For 12 point defects in crystals that contain arsenic, the table gives the outward shift of the neighbours and maximum shift of a host atom as calculated with PBEsol in the unnamed code.

```
crystal      crystal structure                                             defect  mean outward shift of neighbours (Å)  max. shift of a host atom (Å)
GaAlAs2                  I-42d                Ga-on-Al antisite, cell of 40 atoms                                −0.002                          0.003
Al4Ga2Sb5As               P3m1  Ga-on-Al antisite (site 3 of 4), cell of 36 atoms                                 0.002                          0.013
InAs               zinc blende                As-on-In antisite, cell of 32 atoms                                −0.026                          0.026
LiMnAs                  P4/nmm                       Li vacancy, cell of 23 atoms                                 0.008                          0.033
BeSnAs2                  I-42d                As-on-Sn antisite, cell of 32 atoms                                −0.037                          0.059
Ga5As4P                   Imm2  Ga-on-As antisite (site 1 of 2), cell of 30 atoms                                −0.022                          0.062
Al2Ga3SbAs4                R3m  Sb-on-Ga antisite (site 1 of 3), cell of 30 atoms                                 0.260                          0.320
Ga6AsP5                   P3m1          P vacancy (site 2 of 5), cell of 35 atoms                                −0.224                          0.327
Al3B2AsP4                  R3m          P vacancy (site 3 of 4), cell of 39 atoms                                 0.376                          0.376
Ga3In4AsP6                  Cm          P vacancy (site 2 of 6), cell of 27 atoms                                −0.189                          0.469
ZnSnAsP                     Cc                        P vacancy, cell of 31 atoms                                 0.037                          0.483
In2CdSiAs4               I-42m                       As vacancy, cell of 31 atoms                                −0.343                          0.773
```

The maximum shift of a host atom ranges from 0.003 Å for the Ga-on-Al antisite in GaAlAs2 to 0.773 Å for the As vacancy in In2CdSiAs4. Across these crystals, maximum shift of a host atom and outward shift of the neighbours do not follow each other in any clear way. The maximum shift of a host atom averages 0.423 Å among the 3 crystals that contain indium and 0.186 Å among the rest.